# Computed values: maximum shift of a host atom and outward shift of the neighbours of point defects in crystals that contain carbon

Below you will find 10 point defects in crystals that contain carbon. Their maximum shift of a host atom and outward shift of the neighbours were calculated with r2SCAN, and the unnamed code was the program used.

| crystal | crystal structure | defect | max. shift of a host atom (Å) | mean outward shift of neighbours (Å) |
|---|---|---|---|---|
| SiC4 | R-3m | C vacancy (site 4 of 4), cell of 69 atoms | 0.294 | 0.26 |
| Si3SnC4 | P-43m | Si-on-C antisite, cell of 64 atoms | 0.263 | 0.25 |
| Zr3C2 | R-3c | Zr vacancy, cell of 29 atoms | 0.234 | 0.18 |
| Nb2AsC | P6_3/mmc | As-on-C antisite, cell of 32 atoms | 0.234 | 0.23 |
| ZrHf2TiC2N2 | P4/mmm | Hf vacancy, cell of 31 atoms | 0.157 | 0.06 |
| ScNbC2 | R-3m | C vacancy, −0.5% biaxial strain in the (0001) plane, cell of 27 atoms | 0.145 | 0.10 |
| Zr4C3N | Pm-3m | Zr vacancy (next to 4 C and 2 N), cell of 31 atoms | 0.140 | 0.12 |
| HfTiCN | R3m | Hf vacancy, cell of 63 atoms | 0.106 | 0.08 |
| Hf4TiC2N3 | R3m | Ti-on-Hf antisite (site 3 of 4), cell of 30 atoms | 0.090 | -0.03 |
| ZrNb3C4 | R-3m | Nb vacancy (site 1 of 2), cell of 31 atoms | 0.078 | 0.07 |

One trend stands out: when the maximum shift of a host atom is larger, the outward shift of the neighbours is in most cases larger too. Not every pair follows it. Compare the Hf vacancy in ZrHf2TiC2N2 and the Zr vacancy in Zr4C3N: the maximum shift of a host atom of the Hf vacancy in ZrHf2TiC2N2 is 0.157 Å, that of the Zr vacancy in Zr4C3N is 0.140 Å, but for the outward shift of the neighbours we find 0.06 Å for the Hf vacancy in ZrHf2TiC2N2 and 0.12 Å for the Zr vacancy in Zr4C3N, so the outward shift of the neighbours of the Hf vacancy in ZrHf2TiC2N2 is smaller.